Using PET-OMat-S in UPET, lattice parameter a and density were calculated for 10 crystals of space group P6/mmm that contain gallium, and the table gives the results. Only the formula is needed for the mean atomic mass, so this column is not a calculated result.

```
crystal,mean atomic mass (u),a (Å),density (g/cm³)
BaTiGa4,77,4.314,5.79
DyGa2,101,4.220,7.96
VGa2,63,4.384,7.06
Ga2AuBi3,161,5.528,10.14
CaTiGa4,61,4.358,5.37
BaGa2,92,4.459,5.20
CeGa2,93,4.275,6.93
La2Al3Ga3Pd4,83,5.523,7.32
CaGa2,60,4.416,4.46
SrTiGa4,69,4.225,5.47
```

At the top of the range, Ga2AuBi3 reaches a lattice parameter a of 5.528 Å. At the bottom stands DyGa2 with 4.220 Å. Comparing the density with the lattice parameter a row by row gives no clear pattern. In the series CaTiGa4 4.358 Å, SrTiGa4 4.225 Å, BaTiGa4 4.314 Å, one element is replaced by the next one down its group each time, and the lattice parameter a does not change in one direction throughout.